Calculated Debye temperature and refractive index of crystals that contain oxygen

Each row gives Debye temperature and refractive index for one of 15 crystals that contain oxygen. The values come from PBEsol calculations in the unnamed plane-wave code.

```
crystal      structure  elastic Debye temperature (K)  long-wavelength refractive index
MgTiO3             R-3                          729.0                              2.18
HfSiSn2O8         Cmmm                          583.9                              2.12
AlGaIn2O6        P-6m2                          542.2                              2.07
NaTaO3             R3c                          450.9                              2.27
HfZn2SiO6           R3                          590.9                              2.13
Lu2Si2O7          C2/m                          466.3                              1.82
ZrSi3Ge2O12         P1                          313.3                              1.69
LiAgB2O4           I-4                          640.8                              1.94
ZrGeO4        I4_1/amd                          581.4                              2.13
Ba3ZrSn2O9      P4/mmm                          510.8                              2.20
Hf2SiGeO8        I-4m2                          546.3                              2.04
ThZr2O6          P-31m                          443.4                              2.18
ZrTiZn2O6           R3                          543.4                              2.38
ScAl2InO6           Cm                          450.9                              2.01
SrCaO2          P4/mmm                          523.6                              1.97
```

- No clear link between the Debye temperature and the refractive index is seen here.
- ZrTiZn2O6 and ZrSi3Ge2O12 mark the two ends of the refractive index range. The value is 2.38 for ZrTiZn2O6 and 1.69 for ZrSi3Ge2O12.
- The mean refractive index is 1.96 for crystals that contain silicon, of which there are 5. For the rest it is 2.13.

Some of these crystals exist only on paper. Calculations like these cannot show whether all of them can be made.